## Table of surface energy, mean nearest-neighbour distance and work function for films that contain bismuth

This table holds calculated surface energy, mean nearest-neighbour distance and work function for 8 films that contain bismuth. The method is PBE, and the program is the unnamed code.

```
crystal            crystal structure    film  surface energy (J/m²)  mean nearest-neighbour distance (Å)  work function (eV)
LuScPt2Bi2(11-20)                R3m   9.3 Å                  0.976                                2.759                3.77
Y2BiO2(100)                   I4/mmm   7.8 Å                  0.893                                2.371                3.28
In2Ni3Bi2(001)                  C2/m  15.7 Å                  0.529                                2.627                3.89
ZnSiBi2(11-20)                   R3m   6.8 Å                  0.208                                2.660                4.41
Ga2BiSb(11-20)                   R3m   6.7 Å                  0.385                                2.716                4.33
GaBi(100)                     P4/nmm   4.7 Å                  0.323                                3.035                4.07
KBiS2(10-10)                    R-3m   3.6 Å                  0.401                                2.707                3.94
Sn3Bi2(0001)                   P-3m1  14.0 Å                  0.180                                3.139                3.93
```

The surface energy ranges from 0.180 J/m² for Sn3Bi2(0001) up to 0.976 J/m² for LuScPt2Bi2(11-20). Crystals with a larger work function mostly have a lower surface energy. Sn3Bi2(0001) and Ga2BiSb(11-20) are one counterexample. The work function of Ga2BiSb(11-20) (4.33 eV) is larger than that of Sn3Bi2(0001) (3.93 eV), but the surface energy of Ga2BiSb(11-20) (0.385 J/m²) is higher than that of Sn3Bi2(0001) (0.180 J/m²).